## Films with (11-20) faces: calculated minimum direct gap and electron affinity

I ran revPBE+D3(BJ) calculations in VASP for 8 films with (11-20) faces, and the table below gives the minimum direct gap and electron affinity that came out of them. For the structures, I took the ones previously relaxed with PBE.

```
crystal            crystal structure             film  minimum direct gap (eV)  electron affinity (eV)
Zn2SeS(11-20)                    R3m            4.0 Å                      2.7                     3.2
MgCdSeS(11-20)                   R3m            8.4 Å                      2.3                     3.8
Cd2SeS(11-20)                   P3m1            6.4 Å                      1.9                     3.9
GaIn2SbAs2(11-20)               P3m1            4.4 Å                      1.6                     3.6
AlBAs2(11-20)                    R3m            3.7 Å                      1.5                     3.9
Ge3Sn(11-20)                     R3m  6.4 Å, H-capped                      1.2                     3.6
In2SbP(11-20)                    R3m            8.9 Å                      0.9                     3.9
CaAl2Ge2(11-20)                P-3m1            8.4 Å                      0.6                     3.4
```

Between the minimum direct gap and the electron affinity I can see no clear relation in this table.